### Calculated band gap and effective electron mass of crystals that contain tin

Listed below are the band gap and effective electron mass of 9 crystals that contain tin, as calculated with r2SCAN using the unnamed code.

```
crystal    structure  band gap (eV)  electron mass (mₑ)
MgSn2TeO6      Fm-3m          2.648                0.31
Si2SnO6         C222          4.004                0.62
Si9Ge2Sn        Fmm2          0.355                0.20
SiSn2N4       P2_1/m          1.532                0.23
Si2Ge2Sn          Cm          0.469                0.26
BaSc2SnO6        R32          1.759                0.45
Sr3Sn2O7      I4/mmm          2.960                0.34
Sn3N4          I-43d          0.540                0.09
Hf2SiSnO8      I-4m2          4.196                0.58
```

The effective electron masses and band gaps in the table are broadly correlated: crystals with a larger effective electron mass mostly show a larger band gap. Counter to this tendency, the band gap of Si2SnO6 (4.004 eV) is smaller than that of Hf2SiSnO8 (4.196 eV), even though the effective electron mass of Si2SnO6 is larger (0.62 mₑ vs 0.58 mₑ). With 4.196 eV, Hf2SiSnO8 has the largest band gap of all crystals in the table, whereas the band gap of Si9Ge2Sn is smallest, at 0.355 eV. The mean band gap amounts to 3.113 eV for the 5 crystals that contain oxygen and to 0.724 eV for all other crystals in the table. Whether every one of these crystals can be synthesised cannot be determined from such calculations, and some are known only as hypothetical structures.